Table of mean nearest-neighbour distance and density for crystals that contain arsenic

For 12 crystals that contain arsenic, the mean nearest-neighbour distance and density below were calculated with PBE+D3(BJ) in VASP 6.6.1.

| crystal | structure | mean nearest-neighbour distance (Å) | density (g/cm³) |
|---|---|---|---|
| As2S3 | Pnma | 2.32 | 3.93 |
| Al2B2AsN3 | R3m | 1.74 | 3.93 |
| Al2AsPSe4S4 | P2 | 2.22 | 3.29 |
| SnAsF | P3m1 | 2.61 | 5.50 |
| NbAsS4 | P-6m2 | 2.49 | 4.30 |
| Al3In3As2N4 | P3m1 | 2.16 | 5.60 |
| Cd2AsI | R3m | 2.68 | 5.37 |
| Sb4As3I3 | C2/m | 2.80 | 6.12 |
| Mg2AsBr | P3m1 | 2.58 | 3.26 |
| TaAsI | P-6m2 | 2.69 | 9.30 |
| Al2SbAsO8 | P222 | 1.80 | 3.45 |
| Bi2As2Te5Se | P2/m | 2.90 | 7.16 |

The density tends to be higher where the mean nearest-neighbour distance is larger. One exception: Mg2AsBr has a larger mean nearest-neighbour distance than Al3In3As2N4 (2.58 Å against 2.16 Å), while its density is lower (3.26 g/cm³ against 5.60 g/cm³).